**Worked example with crystals that contain hafnium: density, volume per atom and formation energy**

In this example, SevenNet and SevenNet-l3i5 were used to calculate the density, volume per atom and formation energy for 9 crystals that contain hafnium, and the results are collected in the table below.

```
crystal      structure  density (g/cm³)  volume per atom (Å³)  formation energy (eV/atom)
HfTaSnC           P3m1            10.41                  19.5                      0.4759
HfSiC2             R3m             7.05                  13.6                     −0.0315
Hf2Nb2Si3Ge         Pm             8.75                  16.6                     −0.6644
Hf4Cr2C3N3          Pm            10.90                  11.4                     −0.9396
HfTaCN            P3m1            13.75                  11.6                     −1.1298
ZrHfCN            P2/m             9.87                  12.4                     −1.4043
HfSn3O8           Amm2             7.75                  11.8                     −1.9851
HfSiGeSnO8        Pmmm             6.67                  10.9                     −2.1671
HfO2            Pca2_1            10.33                  11.3                     −3.5284
```

Among these crystals, HfTaSnC has the highest formation energy (0.4759 eV/atom). The lowest value, −3.5284 eV/atom, is found for HfO2. One trend stands out: when the formation energy is higher, the volume per atom is in most cases larger too. Looking closely, Hf4Cr2C3N3 and ZrHfCN do not fit the pattern. The formation energy is −0.9396 eV/atom for Hf4Cr2C3N3 and −1.4043 eV/atom for ZrHfCN, while the volume per atom is 11.4 Å³ for Hf4Cr2C3N3 and 12.4 Å³ for ZrHfCN, so the volume per atom of Hf4Cr2C3N3 is smaller. If we average separately, the 3 crystals that contain oxygen reach a mean formation energy of −2.5602 eV/atom, and the rest reach −0.6156 eV/atom.